### Results for films with (100) faces that contain silicon: density of states near the Fermi level and work function

Using GPAW with LDA, we computed the density of states near the Fermi level and work function of 17 films with (100) faces that contain silicon. The table gives the values. Structure relaxation had been done in advance, with PBEsol.

```
crystal	crystal structure	film	DOS within 0.2 eV of the Fermi level (states/eV per atom)	work function (eV)
LaIr2Si2(100)	P4/nmm	8.4 Å	0.528	4.271
AlNi3Si2(100)	–	8 Å, Al at the surface	0.544	4.324
Ti2Si3Ge(100)	C2	6.3 Å	0.662	4.447
HfTiSi2(100)	–	7 Å, Hf at the surface	0.517	3.898
ZrTiSi2(100)	Pmn2_1	5.5 Å	0.567	4.118
CaSi(100)	–	11 Å, Ca at the surface	0.550	3.658
TiVSi2(100)	–	7 Å, V at the surface	0.921	4.357
ZrPtSi2(100)	Pmn2_1	8.1 Å	0.372	4.394
Pt3Si2Ge(100)	–	8 Å, Ge at the surface	0.439	5.055
WMoSi4(100)	Cmmm	9.0 Å	0.464	4.539
TiSi(100)	Cmmm	9.0 Å	0.788	4.104
Ba2Ca3Si5(100)	–	11 Å, Ba at the surface	0.718	2.907
TiPdSi2(100)	Pmn2_1	9.8 Å	0.469	4.558
Zr2SiGe(100)	Pmn2_1	11.5 Å	0.452	3.782
NiPtSi2(100)	Pmn2_1	3.5 Å	0.682	4.894
TiNiSi2(100)	Pmmn	7.7 Å	0.551	4.817
TaSiAs(100)	P4/nmm	5.2 Å	0.814	4.871
```

In this table, the density of states near the Fermi level and the work function showed no clear relation to each other. The mean density of states near the Fermi level was 0.464 states/eV per atom among the 3 crystals that contain zirconium and 0.618 states/eV per atom among the rest. The highest density of states near the Fermi level in the table was found for TiVSi2(100), at 0.921 states/eV per atom. The lowest density of states near the Fermi level was that of ZrPtSi2(100), at 0.372 states/eV per atom.